Properties of crystals of space group P3m1: mean nearest-neighbour distance and formation energy

Using Quantum ESPRESSO 7.5, the mean nearest-neighbour distance and formation energy of 16 crystals of space group P3m1 were calculated with rev-vdW-DF2. The results are tabulated below. Calculations of this kind do not establish that every one of these crystals can be made. Some of them exist only on paper.

```
crystal       mean nearest-neighbour distance (Å)  formation energy (eV/atom)
GaGe2SbTe5                                  2.926                     -0.1216
Pb2Te5SeC                                   2.897                      0.3733
Hf2PtSn2Te10                                2.889                     -0.4244
Sn2Te5SeC                                   2.858                      0.3643
GeBi2Sb2Se7                                 2.850                     -0.3099
Hf3WTe6Se2                                  2.793                     -0.5789
Hf2W2Te7Se                                  2.786                     -0.3609
AlGe2SbSe5                                  2.704                     -0.3991
Ge2Sn3Se5S5                                 2.597                     -0.3091
Al2CuGeSe5                                  2.561                     -0.5008
ZrTiSeS3                                    2.517                     -1.5098
Ti2Re2Se7S                                  2.517                     -0.6264
AlAuAsCl                                    2.516                     -0.1196
TaSi5Ge3C3                                  2.156                      0.1622
SnC                                         2.067                      1.1840
YAlB2N4                                     1.751                     -0.4399
```

SnC shows the highest formation energy of the table and ZrTiSeS3 the lowest. No consistent tendency links the formation energy to the mean nearest-neighbour distance among the listed crystals.